**Table of minimum optical phonon frequency, density, volume per atom and maximum zone-centre phonon frequency without LO shift for crystals of space group P-6m2**

Each row gives the calculated minimum optical phonon frequency, density, volume per atom and maximum zone-centre phonon frequency without LO shift for one of 12 crystals of space group P-6m2. The calculations used PET-OMat-S+D3(BJ), run in UPET 0.3.1.

```
crystal	min. optical phonon at Γ (cm⁻¹)	density (g/cm³)	volume per atom (Å³)	max. phonon at Γ, no LO shift (cm⁻¹)
B2PN	-221	2.137	12.9	1333.7
Al4PN3	-413	2.155	17.4	928.3
B6PN5	-580	2.241	10.2	1763.8
AlBPN	47	2.409	14.3	1032.3
GaBPN	-57	3.314	15.7	972.1
Mg3Se2S	-35	3.771	19.3	371.7
Ga6PN5	-325	4.206	17.1	775.4
MoSnS4	29	4.843	19.6	413.0
GaInSe2	19	5.277	26.9	285.7
WMoTe2S2	31	8.075	20.5	436.4
WMoO4	22	8.230	11.6	716.1
WMoSe4	24	8.290	19.9	347.3
```

Of all entries, WMoSe4 has the highest density, at 8.290 g/cm³. B2PN has the lowest, at 2.137 g/cm³. Where the maximum zone-centre phonon frequency without LO shift is higher, the density is mostly lower. The trend does not hold for WMoO4 against Mg3Se2S. Although WMoO4 has a higher maximum zone-centre phonon frequency without LO shift, 716.1 cm⁻¹ compared with 371.7 cm⁻¹, its density of 8.230 g/cm³ is higher than the 3.771 g/cm³ of Mg3Se2S. The 3 crystals that contain tungsten have a mean density of 8.198 g/cm³, against 3.373 g/cm³ for the others. A negative value in the frequency column marks an imaginary mode. Such a mode means that this form of the structure is not stable.